Using PySCF 2.15.1 at the LDA level, we calculated the effective hole mass and effective electron mass of 16 crystals of three elements. The values are listed below. Before these calculations, all structures were relaxed using PBEsol. The mean atomic mass is determined by the formula and does not depend on the calculations.

```
crystal	hole mass (mₑ)	mean atomic mass (u)	electron mass (mₑ)
Al4Sb3As (P-4m2)	0.183	69	0.15
TlPbI3 (cubic perovskite)	0.087	158	0.13
Ga2AsP (P-4m2)	0.125	61	0.06
Li3BiSe3 (R3c)	0.700	67	0.62
AlBP2 (P3m1)	0.407	25	0.28
HfGeO4 (Cmmm)	1.643	53	0.32
Li3BiTe3 (R3c)	0.564	88	0.36
TaFeSb (half-Heusler)	0.944	120	0.33
Al2AsP (P-4m2)	0.279	40	0.34
HfSi5N8 (F-43m)	1.272	31	0.49
InAgI2 (I4/mcm)	0.353	119	0.35
LaScO3 (P3m1)	1.858	46	0.95
ZrGeO4 (Cmmm)	1.693	38	0.36
YAlN2 (P-4m2)	1.162	36	0.36
K3BrO (Pm-3m)	1.048	43	0.32
Cd2SeS (R3m)	0.151	84	0.06
```

The effective hole mass ranges from 0.087 mₑ for TlPbI3 to 1.858 mₑ for LaScO3. On the whole, the effective hole mass is larger where the effective electron mass is larger. Compare Li3BiTe3 with HfGeO4: Li3BiTe3 has the larger effective electron mass (0.36 mₑ against 0.32 mₑ) but the smaller effective hole mass (0.564 mₑ against 1.643 mₑ). Averaged over the 4 crystals that contain oxygen, the effective hole mass is 1.560 mₑ. The remaining crystals average 0.519 mₑ.